**Effective electron mass and band gap for a set of crystals that contain oxygen**

Table contents: effective electron mass and band gap of 7 crystals that contain oxygen, from PBEsol calculations performed with VASP.

| crystal | structure | electron mass (mₑ) | band gap (eV) |
|---|---|---|---|
| ScTaO4 | Pnc2 | 1.3 | 3.6 |
| Zr2SiGeO8 | C2/m | 0.4 | 1.3 |
| Cs2BiSbO4 | P1 | 0.9 | 2.2 |
| Zr2HfTiO8 | P2 | 0.8 | 3.0 |
| K5Na3O4 | P-43m | 0.4 | 1.7 |
| Y4Hf3TiO14 | R-3m | 1.1 | 2.9 |
| Y4S3O3 | P2/m | 0.3 | 0.7 |

The largest effective electron mass is found for ScTaO4, the smallest effective electron mass for Y4S3O3. Crystals with a larger effective electron mass tend to have a larger band gap. For Cs2BiSbO4 and Zr2HfTiO8 the trend does not hold: Cs2BiSbO4 has the larger effective electron mass (0.9 mₑ, 0.8 mₑ for Zr2HfTiO8), and its band gap of 2.2 eV is smaller than the 3.0 eV of Zr2HfTiO8.